**Calculated band gap, density and volume per atom of crystals that contain oxygen**

Each of the 14 crystals that contain oxygen in the table was calculated with PBE using GPAW, and the columns give their band gap, density and volume per atom.

```
crystal	structure	band gap (eV)	density (g/cm³)	volume per atom (Å³)
MgO	P6_3/mmc	3.29	2.940	11.4
MgZrTa2O8	Cm	3.25	6.441	13.0
BaZrSnPbO6	F-43m	3.09	7.449	14.5
Hf3SnO8	Amm2	2.87	9.417	11.5
KHf2BiO6	P4/mmm	2.08	8.207	14.2
TaNbV2O10	Amm2	1.52	3.993	15.9
BaSnO3	R32	1.17	6.113	16.5
Cu7AgO4	C2/m	0.45	6.066	14.1
MnAu4O4	I-42m	0.00	10.231	16.4
MnSnO4	Cmmm	0.00	5.950	11.1
FeO	P4_2/mmc	0.00	5.759	10.4
TiMnPb2O6	P4/mmm	0.00	8.416	12.1
GeCO4	P4/nbm	0.00	5.175	7.9
Y3TiO6	R3	0.00	5.036	13.5
```

If the crystals are sorted by band gap, their volume per atom shows no clear pattern. If we separate the 3 crystals that contain manganese from the others, their mean band gap is 0.00 eV against 1.61 eV.